# Computed formation energy, mean nearest-neighbour distance and density of states near the Fermi level across crystals of space group P-6m2

This table covers 8 crystals of space group P-6m2. It shows formation energy, mean nearest-neighbour distance and density of states near the Fermi level. Each value is a PBEsol result from VASP 6.6.1.

| crystal | formation energy (eV/atom) | mean nearest-neighbour distance (Å) | DOS within 0.2 eV of the Fermi level (states/eV per atom) |
|---|---|---|---|
| Ba2Cu2SbP | -0.68 | 2.79 | 0.222 |
| Al6CoPt | -0.45 | 2.45 | 0.356 |
| Ga2CO | -0.41 | 2.01 | 0.091 |
| AlGaMo4C2 | -0.20 | 2.27 | 0.545 |
| Re3N | -0.14 | 2.28 | 0.442 |
| Ga6CuIr | -0.10 | 2.53 | 0.392 |
| NbRuBr2N2 | 0.02 | 2.19 | 0.621 |
| Co3Au3Sn2 | 0.17 | 2.70 | 1.114 |

Crystals with a higher density of states near the Fermi level mostly have a higher formation energy as well. The trend is not strict. Not every crystal fits. AlGaMo4C2 has a higher density of states near the Fermi level than Ga6CuIr (0.545 states/eV per atom against 0.392 states/eV per atom), but a lower formation energy (-0.20 eV/atom against -0.10 eV/atom). At the top of the range is Co3Au3Sn2, with the highest density of states near the Fermi level: 1.114 states/eV per atom. At the bottom is Ga2CO, with 0.091 states/eV per atom.